For 11 crystals of space group P4mm we calculated the density of states near the Fermi level and Fermi velocity with PBEsol, using VASP. The results are collected in the table below.

| crystal | DOS within 0.2 eV of the Fermi level (states/eV per atom) | mean Fermi velocity (×10⁵ m/s) |
|---|---|---|
| MnFePdPt | 0.67 | 4.20 |
| NbRu2Mo | 1.13 | 2.85 |
| PtIrSiGe | 0.39 | 5.19 |
| CoNiPdPt | 1.12 | 3.38 |
| ZnAlGa | 0.34 | 12.31 |
| ZnCrFeHg | 0.84 | 2.00 |
| Nb2CuRu | 0.67 | 3.46 |
| TaAlCoPt | 0.57 | 3.52 |
| Al2CuPt | 0.33 | 8.01 |
| TiAlCuRh | 0.76 | 3.18 |
| AlNiRuMo | 0.73 | 3.71 |

Sorting by density of states near the Fermi level and by Fermi velocity gives broadly opposite orders, since crystals with a higher density of states near the Fermi level tend to have a lower Fermi velocity. A counterexample: MnFePdPt (density of states near the Fermi level 0.67 states/eV per atom, Fermi velocity 4.20 ×10⁵ m/s) and TaAlCoPt (density of states near the Fermi level 0.57 states/eV per atom, Fermi velocity 3.52 ×10⁵ m/s). The density of states near the Fermi level of MnFePdPt is higher, yet its Fermi velocity is higher. The 5 crystals that contain aluminium have a mean Fermi velocity of 6.15 ×10⁵ m/s. The others average 3.51 ×10⁵ m/s. The Fermi velocity spans a range from 2.00 ×10⁵ m/s for ZnCrFeHg up to 12.31 ×10⁵ m/s for ZnAlGa.